# Calculated minimum direct gap, ionisation energy and electron affinity of films with (0001) faces

This page collects calculated minimum direct gap, ionisation energy and electron affinity for 8 films with (0001) faces. The calculations used PBEsol as implemented in VASP 6.6.1.

```
crystal         crystal structure                    film  minimum direct gap (eV)  ionisation energy (eV)  electron affinity (eV)
SiO2(0001)                 P3_221                   5.4 Å                    3.616                     8.3                    4.76
Sc2O3(0001)                 P-3m1                  11.1 Å                    3.967                     7.0                    3.17
AlGaO3(0001)                  R-3                  13.3 Å                    3.748                     6.7                    2.90
Si2SeO3(0001)                   –  7 Å, Se at the surface                    2.339                     6.5                    4.12
Si(0001)                 P6_3/mmc         9.5 Å, H-capped                    1.386                     4.6                    3.82
InCu3O2(0001)                R-3m                  13.1 Å                    0.267                     4.3                    4.06
RbMo3Te3(0001)             P6_3/m                   9.1 Å                    0.231                     4.3                    4.08
Na3P(0001)               P6_3/mmc                   4.4 Å                    0.476                     2.6                    2.12
```

Sc2O3(0001) has the largest minimum direct gap, at 3.967 eV. RbMo3Te3(0001) has the smallest, at 0.231 eV. Sorting by minimum direct gap roughly sorts by ionisation energy too: a larger minimum direct gap mostly goes with a higher ionisation energy.

Compare Na3P(0001) and RbMo3Te3(0001): the minimum direct gap of Na3P(0001) is larger (0.476 eV against 0.231 eV), while its ionisation energy of 2.6 eV is lower than the 4.3 eV of RbMo3Te3(0001). The mean minimum direct gap is 2.787 eV for the 5 crystals that contain oxygen and 0.698 eV for all others.